Crystals with the hcp structure: elastic constant C13, density, lattice parameter c and shear modulus

For each of 13 crystals with the hcp structure, the file records the elastic constant C13, density, lattice parameter c and shear modulus as calculated with PET-OMat-S using UPET.

| crystal | C13 (GPa) | density (g/cm³) | c (Å) | shear modulus (GPa) |
|---|---|---|---|---|
| Mg | 17 | 1.780 | 5.163 | 20 |
| Sc | 33 | 3.026 | 5.141 | 25 |
| Gd | 14 | 7.988 | 5.758 | 22 |
| Cu | 92 | 8.937 | 4.190 | 48 |
| Ni | 127 | 9.013 | 4.073 | 77 |
| Co | 66 | 9.069 | 4.011 | 93 |
| Ag | 65 | 10.034 | 4.781 | 25 |
| Tl | 26 | 10.764 | 5.581 | 2 |
| Pd | 115 | 11.488 | 4.612 | 35 |
| Ru | 158 | 12.188 | 4.289 | 177 |
| Au | 115 | 18.195 | 4.882 | 13 |
| Re | 222 | 20.559 | 4.475 | 141 |
| Pt | 213 | 20.595 | 4.658 | 29 |

Sorting the table by density shows that the elastic constant C13 is mostly higher where the density is higher, though not in every case. The trend does not hold for Tl and Cu. Although Tl has the higher density of the two (10.764 g/cm³ versus 8.937 g/cm³), its elastic constant C13 of 26 GPa is lower than that of Cu (92 GPa).